## Calculated elastic constant C11 and Young's modulus of crystals of space group P-6m2 that contain tantalum

In this example we look at 12 crystals of space group P-6m2 that contain tantalum. For each of them the table gives the elastic constant C11 and Young's modulus, all calculated with PET-OMAD-S using UPET. We should add that calculations alone do not show whether all of these crystals can be made. Several of them are so far purely theoretical.

```json
[
  {"crystal": "TaVN2", "C11 (GPa)": 576.89, "Young's modulus (GPa)": 524.99},
  {"crystal": "TaNb4CN4", "C11 (GPa)": 508.30, "Young's modulus (GPa)": 445.37},
  {"crystal": "TiTaN2", "C11 (GPa)": 517.09, "Young's modulus (GPa)": 436.76},
  {"crystal": "TaNb2CN2", "C11 (GPa)": 501.03, "Young's modulus (GPa)": 433.42},
  {"crystal": "TaWMoN3", "C11 (GPa)": 534.23, "Young's modulus (GPa)": 383.85},
  {"crystal": "ZrTaN2", "C11 (GPa)": 490.90, "Young's modulus (GPa)": 383.37},
  {"crystal": "TaVC2", "C11 (GPa)": 552.42, "Young's modulus (GPa)": 383.30},
  {"crystal": "Sc2TaNbN4", "C11 (GPa)": 451.49, "Young's modulus (GPa)": 381.48},
  {"crystal": "HfTaN2", "C11 (GPa)": 494.14, "Young's modulus (GPa)": 380.02},
  {"crystal": "Ta2NbP3", "C11 (GPa)": 258.02, "Young's modulus (GPa)": 273.32},
  {"crystal": "TiTaAg2", "C11 (GPa)": 207.67, "Young's modulus (GPa)": 108.44},
  {"crystal": "ScTi6Ta", "C11 (GPa)": 155.31, "Young's modulus (GPa)": 97.57}
]
```

There is a clear trend between the elastic constant C11 and the Young's modulus. On the whole, the crystals with a higher elastic constant C11 also show a higher Young's modulus. An exception can be found in TaVC2 and TaNb4CN4. With 552.42 GPa, TaVC2 has a higher elastic constant C11 than TaNb4CN4 with 508.30 GPa, yet its Young's modulus (383.30 GPa) is lower than the Young's modulus of TaNb4CN4 (445.37 GPa).